Below are calculated values of the net spin moment per atom, density of states near the Fermi level and degree of spin polarisation near the Fermi level for 16 crystals that contain iron, obtained with revPBE in GPAW. All structures were relaxed with PBE before these calculations.

```
crystal    structure  net moment per atom (μB)  DOS within 0.2 eV of the Fermi level (states/eV per atom)  degree of spin polarisation (%)
MnFeCo2         Cmm2                      1.93                                                       1.27                            11.61
Fe2CoPd        P-6m2                      1.82                                                       1.22                            74.47
Fe2CoSi       P4/mmm                      1.26                                                       0.81                            54.71
Fe2Ni         I4/mmm                      1.90                                                       0.80                            39.99
AlFeNi2       P4/mmm                      0.85                                                       0.80                            51.58
Fe6PtGe       P4/mmm                      1.84                                                       0.77                            32.60
MnFeNi2       P4/mmm                      1.87                                                       0.76                            37.54
Mn3FeSi4          R3                      0.36                                                       0.70                            53.10
Fe3CoB4           Pm                      0.44                                                       0.68                            70.76
FeRh2Sb       I4/mmm                      0.85                                                       0.67                            45.98
FeNi          P4/mmm                      1.64                                                       0.63                            45.61
MnFe3B4           Pm                      0.70                                                       0.60                            63.62
Fe6SnAs        P-6m2                      1.81                                                       0.59                            11.14
Li4FeCuO4       P2/m                      0.22                                                       0.42                            28.40
ZrFePb2O6      Fm-3m                      0.20                                                       0.38                            99.99
Ba2ZrFeO6      Fm-3m                      0.38                                                       0.25                            36.97
```

- The density of states near the Fermi level is highest for MnFeCo2 (1.27 states/eV per atom) and lowest for Ba2ZrFeO6 (0.25 states/eV per atom).
- The density of states near the Fermi level tends to follow the net spin moment per atom, being higher for most crystals whose net spin moment per atom is larger.
- A counterexample is Fe6SnAs, whose net spin moment per atom (1.81 μB) is larger than that of Mn3FeSi4 (0.36 μB) but whose density of states near the Fermi level (0.59 states/eV per atom) is lower than the value for Mn3FeSi4 (0.70 states/eV per atom).
- The same holds for MnFeNi2 relative to Fe2CoSi, where the net spin moment per atom is larger for MnFeNi2 (1.87 μB versus 1.26 μB) while the density of states near the Fermi level is lower for MnFeNi2, at 0.76 states/eV per atom against 0.81 states/eV per atom.
- Averaged over the 3 crystals that contain oxygen, the density of states near the Fermi level is 0.35 states/eV per atom, whereas the remaining crystals average 0.79 states/eV per atom.
- Although the net spin moment per atom is almost identical for MnFeCo2 (1.93 μB) and Fe2Ni (1.90 μB), the density of states near the Fermi level is 1.27 states/eV per atom for the former and 0.80 states/eV per atom for the latter.